The table below lists densities of states near the Fermi level for 8 crystals that contain tungsten, calculated with LDA in Quantum ESPRESSO 7.5. The structures had been relaxed with PBE beforehand. Mean atomic mass is fixed by composition and is listed for reference, not as a result.

```json
[
  {"crystal": "NbVWSi6 (P2)", "mean atomic mass (u)": 55, "DOS within 0.2 eV of the Fermi level (states/eV per atom)": 0.38},
  {"crystal": "TiWMoC2 (R3m)", "mean atomic mass (u)": 70, "DOS within 0.2 eV of the Fermi level (states/eV per atom)": 0.69},
  {"crystal": "Zr3Ru2WSi3 (Amm2)", "mean atomic mass (u)": 83, "DOS within 0.2 eV of the Fermi level (states/eV per atom)": 0.39},
  {"crystal": "NbW4C5 (I4/mmm)", "mean atomic mass (u)": 89, "DOS within 0.2 eV of the Fermi level (states/eV per atom)": 0.47},
  {"crystal": "Hf2W3N5 (P-6m2)", "mean atomic mass (u)": 98, "DOS within 0.2 eV of the Fermi level (states/eV per atom)": 0.42},
  {"crystal": "HfWC (P3m1)", "mean atomic mass (u)": 125, "DOS within 0.2 eV of the Fermi level (states/eV per atom)": 0.38},
  {"crystal": "NbW (Cmmm)", "mean atomic mass (u)": 138, "DOS within 0.2 eV of the Fermi level (states/eV per atom)": 0.64},
  {"crystal": "AlW6Si (Pm-3)", "mean atomic mass (u)": 145, "DOS within 0.2 eV of the Fermi level (states/eV per atom)": 0.46}
]
```

In this set, density of states near the Fermi level does not follow mean atomic mass in any clear way. The 3 crystals that contain silicon have a mean density of states near the Fermi level of 0.41 states/eV per atom, the rest a mean of 0.52 states/eV per atom.